Calculated density of states near the Fermi level and net spin moment per atom for films that contain gallium

For 7 films that contain gallium, the table gives the density of states near the Fermi level and net spin moment per atom calculated with r2SCAN in the unnamed code. Relaxation of the structures had been done with PBEsol in advance.

| crystal | crystal structure | film | DOS within 0.2 eV of the Fermi level (states/eV per atom) | net moment per atom (μB) |
|---|---|---|---|---|
| GaFe6Sn(0001) | – | 8 Å, Ga at the surface | 0.77 | 1.972 |
| MnGaCo2(110) | Heusler | 8.0 Å | 0.77 | 1.350 |
| Cr2GaC(10-10) | P6_3/mmc | 7.4 Å | 0.59 | 0.935 |
| MnGaNi2(100) | I4/mmm | 7.5 Å | 0.56 | 1.194 |
| MnAlGaCo(110) | – | 8 Å, Ga at the surface | 0.46 | 0.944 |
| AlGaCo(001) | – | 8 Å, Ga at the surface | 0.29 | 0.432 |
| GaMo4Se8(001) | F-43m | 15.2 Å | 0.26 | 0.071 |

- With 1.972 μB, GaFe6Sn(0001) has the largest net spin moment per atom listed, while GaMo4Se8(001) has the smallest at 0.071 μB.
- The table shows a tendency for a larger net spin moment per atom to go along with a higher density of states near the Fermi level.
- One exception is MnGaNi2(100): its net spin moment per atom is larger than that of Cr2GaC(10-10) (1.194 μB against 0.935 μB), yet its density of states near the Fermi level is lower (0.56 states/eV per atom against 0.59 states/eV per atom).